Below you'll find 11 films that contain aluminium with their density of states near the Fermi level, work function and surface energy. These are calculated values. The method was PBEsol, run in VASP 6.6.1.

| crystal | crystal structure | film | DOS within 0.2 eV of the Fermi level (states/eV per atom) | work function (eV) | surface energy (J/m²) |
|---|---|---|---|---|---|
| Al3CoPtIr(110) | P4mm | 6.1 Å | 0.732 | 4.954 | 2.16 |
| VAlCo2(110) | Heusler | 6.0 Å | 0.986 | 4.754 | 2.42 |
| Al2CuAg(110) | Pmmm | 6.1 Å | 0.353 | 4.466 | 1.08 |
| Al4CuPt(110) | Cmme | 4.4 Å | 0.296 | 4.451 | 1.30 |
| AlGa2Bi3(100) | I-4m2 | 6.7 Å | 0.187 | 4.413 | 0.44 |
| ZrHfAl6(100) | I4mm | 6.0 Å | 0.677 | 4.374 | 1.89 |
| NbAl3(100) | I4/mmm | 3.8 Å | 0.978 | 4.186 | 2.19 |
| Al5Ni2(110) | C2/m | 10.6 Å | 0.448 | 4.115 | 1.52 |
| AlAg(11-20) | WC type | 10.2 Å | 0.284 | 4.097 | 1.06 |
| PrAl3Cu(100) | I4mm | 4.2 Å | 1.960 | 4.051 | 1.44 |
| TiAlN2(11-20) | P3m1 | 7.9 Å | 0.414 | 3.223 | 1.79 |

PrAl3Cu(100) has the highest density of states near the Fermi level in the table, at 1.960 states/eV per atom. AlGa2Bi3(100) has the lowest, at 0.187 states/eV per atom. Crystals with a higher surface energy mostly have a higher density of states near the Fermi level as well. It is a tendency, not a strict rule. Against this, Al3CoPtIr(110) has a higher surface energy than PrAl3Cu(100) (2.16 J/m² against 1.44 J/m²). Its density of states near the Fermi level, 0.732 states/eV per atom, is lower than that of PrAl3Cu(100), 1.960 states/eV per atom.